Crystals of space group I4/mmm: density of states near the Fermi level, density and mean nearest-neighbour distance

What follows is a table of 15 crystals of space group I4/mmm. The density of states near the Fermi level, density and mean nearest-neighbour distance in it were calculated at the LDA level with VASP 6.6.1. Unlike the other columns, the mean atomic mass is simply worked out from the formula.

```
crystal   DOS within 0.2 eV of the Fermi level (states/eV per atom)  density (g/cm³)  mean atomic mass (u)  mean nearest-neighbour distance (Å)
In4Pd3                                                          0.3           10.425                111.22                                2.795
TaGe3                                                           0.7            9.963                 99.71                                2.711
Ti3Ga                                                           0.9            5.825                 53.33                                2.707
SiGe2                                                           0.5            5.639                 57.78                                2.704
TaAl3                                                           0.1            7.109                 65.47                                2.689
BaRh2As2                                                        0.6            8.093                 98.60                                2.609
NaZn2Ga2                                                        0.4            5.547                 58.64                                2.602
TaCr2W2                                                         0.5           15.416                130.52                                2.601
W2Si3                                                           0.6           11.130                 90.39                                2.587
Cu                                                              0.3            9.591                 63.55                                2.431
AlNi2                                                           0.6            7.324                 48.12                                2.408
Zr2TiN3                                                         0.4            6.907                 45.39                                2.160
Pr2CuO4                                                         2.4            7.827                 58.48                                2.138
Ti2NbN3                                                         0.4            6.596                 38.44                                2.080
LaN2                                                            0.6            6.742                 55.64                                1.672
```

The highest density in the table belongs to TaCr2W2 (15.416 g/cm³). The lowest belongs to NaZn2Ga2 (5.547 g/cm³). As a rough rule, crystals with a higher density here also tend to have a higher mean atomic mass, though not in every case. Compare AlNi2 with NaZn2Ga2. Although AlNi2 has the higher density, 7.324 g/cm³ against 5.547 g/cm³, its mean atomic mass of 48.12 u is lower than that of NaZn2Ga2, 58.64 u. Although NaZn2Ga2 has the heavier atoms, it is less dense than AlNi2, because its volume per atom is 17.55 Å³ compared with 10.91 Å³. Density is mass over volume, and here the volume wins. Splitting the table helps here: 3 crystals contain tantalum, with a mean density of 10.829 g/cm³, while the others average 7.637 g/cm³.